Calculated band gap on the k-point mesh and maximum atomic spin moment of crystals of four elements

For 16 crystals of four elements, the table gives the band gap on the k-point mesh and maximum atomic spin moment as calculated with r2SCAN in VASP. Structural relaxation was carried out beforehand with PBE+U. A gap below 0.1 eV counts as zero. Mean atomic masses are obtained from the formulas alone and are not results of the calculations.

| crystal | structure | gap on the k-point mesh (eV) | max. spin moment of an atom (μB) | mean atomic mass (u) |
|---|---|---|---|---|
| Rb2ZnFeF6 | R3m | 0.0 | 3.71 | 40.61 |
| Mg4InFeO7 | P6_3/mmc | 0.1 | 4.13 | 29.22 |
| SrCaMnF6 | Aea2 | 4.3 | 4.62 | 32.96 |
| Li6V2PdF18 | C2 | 0.7 | 0.96 | 21.92 |
| Na4Ti3NiO8 | R-3m | 0.0 | 1.65 | 26.39 |
| Zn3Fe8CoO16 | P-4m2 | 0.0 | 4.14 | 34.21 |
| KCrAsO4 | Pna2_1 | 1.6 | 3.68 | 32.86 |
| Sr2Ni2CuO5 | Cmmm | 0.0 | 0.39 | 43.62 |
| Mn2Cr3FeO8 | R-3m | 1.0 | 4.39 | 32.12 |
| Li5Ti6FeO16 | Pm | 2.0 | 4.04 | 22.63 |
| RbTa2CrO7 | Pmc2_1 | 1.7 | 2.94 | 55.58 |
| Sr3CrNiO6 | R-3c | 0.2 | 1.99 | 42.69 |
| Li2NbNi3O8 | P6_3mc | 0.0 | 0.96 | 29.35 |
| BaCrNiO4 | Pmmn | 0.0 | 2.63 | 44.57 |
| LiCoSnO4 | Imma | 1.9 | 0.00 | 35.51 |
| Mn8Zn3NiO16 | P-4m2 | 0.0 | 3.73 | 33.94 |

Averaged over the 6 crystals that contain nickel, the band gap on the k-point mesh is 0.0 eV. The remaining crystals average 1.3 eV. For these crystals, band gap on the k-point mesh and maximum atomic spin moment are not clearly related.